# Calculated values: net spin moment per atom, band gap and volume per atom of crystals of space group Cmmm that contain fluorine

Below are 9 crystals of space group Cmmm that contain fluorine with their net spin moment per atom, band gap and volume per atom. The values come from calculations with PBE, run in GPAW 26.7.0. Unlike the other values, the mean atomic mass follows directly from the formula.

| crystal | net moment per atom (μB) | band gap (eV) | volume per atom (Å³) | mean atomic mass (u) |
|---|---|---|---|---|
| MgCoF4 | 0.500 | 0.6 | 11.76 | 26.5 |
| FeCoF4 | 0.222 | 0.0 | 12.28 | 31.8 |
| MgMnF4 | 0.833 | 2.3 | 12.56 | 25.9 |
| CrCuF4 | 0.500 | 0.0 | 12.95 | 31.9 |
| CoPdF4 | 0.189 | 0.0 | 13.30 | 40.2 |
| VBiN2F2 | 0.183 | 0.0 | 14.08 | 54.3 |
| CoNiCl2F2 | 0.167 | 0.2 | 15.25 | 37.8 |
| CrCoCl2F2 | 0.167 | 0.0 | 15.69 | 36.6 |
| FeCoCl2F2 | 0.226 | 0.0 | 15.78 | 37.3 |

In general, the larger the volume per atom, the higher the mean atomic mass. This does not hold for CrCoCl2F2 and CoPdF4. CrCoCl2F2 has the larger volume per atom of the two, 15.69 Å³ against 13.30 Å³. Its mean atomic mass of 36.6 u is lower than the 40.2 u of CoPdF4. FeCoCl2F2 against VBiN2F2 is a further exception. For FeCoCl2F2 the volume per atom is 15.78 Å³, for VBiN2F2 it is 14.08 Å³, so FeCoCl2F2 has the larger volume per atom. The mean atomic mass of FeCoCl2F2 is 37.3 u, which is lower than 54.3 u. Of these crystals, 3 contain chlorine. Their mean volume per atom is 15.57 Å³, against 12.82 Å³ for the others. Measured band gaps are usually larger than those calculated with PBE.